Using optB88-vdW as implemented in VASP, the Fermi velocity and density of states near the Fermi level of 6 crystals of space group R-3m were calculated. The results are shown below. Structural relaxation had been done earlier, with PBE. The mean atomic mass follows from the formula, so it is not a calculated result.

| crystal | mean Fermi velocity (×10⁵ m/s) | mean atomic mass (u) | DOS within 0.2 eV of the Fermi level (states/eV per atom) |
|---|---|---|---|
| AlNi | 6.477 | 42.8 | 0.4 |
| TaVC2 | 4.657 | 64.0 | 0.4 |
| TaVSi2 | 3.440 | 72.0 | 0.8 |
| AlCuTe2 | 5.365 | 86.4 | 0.5 |
| TaVGe2 | 2.334 | 94.3 | 1.1 |
| IrRu | 6.758 | 146.6 | 1.0 |

For TaVC2 0.4 states/eV per atom, TaVSi2 0.8 states/eV per atom, TaVGe2 1.1 states/eV per atom, where a single element moves down its group, the density of states near the Fermi level rises from each crystal to the next. The mean atomic mass and the density of states near the Fermi level tend to rise together: a higher mean atomic mass usually comes with a higher density of states near the Fermi level. Not every pair follows the pattern. For AlCuTe2 and TaVSi2, the mean atomic masses are 86.4 u and 72.0 u, so AlCuTe2 has the higher mean atomic mass, yet the densities of states near the Fermi level are 0.5 states/eV per atom and 0.8 states/eV per atom, and the density of states near the Fermi level of AlCuTe2 is the lower one.